### Computed mean nearest-neighbour distance and energy above the bulk for sheets that contain sulfur

The following table holds mean nearest-neighbour distance and energy above the bulk of 17 sheets that contain sulfur, as computed with PBE+D3(BJ) in the unnamed code.

| crystal | form | mean nearest-neighbour distance (Å) | energy above the bulk (J/m²) |
|---|---|---|---|
| GaS | 2 layers | 2.34 | 0.30 |
| GaInS2 | 2 layers | 2.44 | 0.31 |
| SnS2 | 2 layers | 2.58 | 0.33 |
| Sn3Se2S4 | single layer | 2.61 | 0.33 |
| MgTiP2S6 | single layer | 2.16 | 0.34 |
| Li3AlGa2S6 | 2 layers | 2.33 | 0.36 |
| GeSn2Se5S | single layer | 2.60 | 0.37 |
| Zr3Hf2S10 | single layer | 2.55 | 0.40 |
| TaSnSe2S2 | single layer | 2.53 | 0.41 |
| Zr3HfS8 | 2 layers | 2.55 | 0.45 |
| Zr2HfTaS8 | single layer | 2.50 | 0.45 |
| NbIr2BiS8 | 2 layers | 2.42 | 0.46 |
| MoSeS | 3 layers | 2.44 | 0.56 |
| TiSeS | 2 layers | 2.45 | 0.56 |
| ReMoS4 | single layer | 2.39 | 0.58 |
| Nb2TeS3 | 3 layers | 2.51 | 0.58 |
| PtSeS | 2 layers | 2.45 | 0.72 |

In this table the energy above the bulk and the mean nearest-neighbour distance show no clear relation. For the 3 entries that contain gallium, the mean energy above the bulk comes to 0.32 J/m². The other entries give 0.47 J/m². Among these crystals, PtSeS shows the highest energy above the bulk (0.72 J/m²), while GaS shows the lowest (0.30 J/m²).